**Crystals that contain manganese compared by degree of spin polarisation near the Fermi level and formation energy**

None of the values below were measured. The degree of spin polarisation near the Fermi level and formation energy of these 8 crystals that contain manganese were calculated with PBE in SIESTA.

```
crystal       structure  degree of spin polarisation (%)  formation energy (eV/atom)
MnMoB2           I4_1md                                2                       −0.51
Sr2MnCoO6        P4/mmm                                3                       −2.10
MnNiAs2           P-3m1                               22                       −0.20
MnAl3Ni4          Im-3m                               22                       −0.54
MnNiSb2           P-3m1                               35                       −0.03
MnMo               Cmmm                               37                        0.12
YMnBi2           I4/mmm                               44                       −0.28
MnCoSb     half-Heusler                               83                        0.00
```

Where the formation energy is higher, the degree of spin polarisation near the Fermi level is mostly higher too. Not every pair fits. With a formation energy of −0.03 eV/atom, MnNiSb2 is ahead of YMnBi2 at −0.28 eV/atom, but its degree of spin polarisation near the Fermi level of 35 % is lower than the 44 % of YMnBi2. MnCoSb tops the list for degree of spin polarisation near the Fermi level with 83 %, while MnMoB2 comes last with 2 %.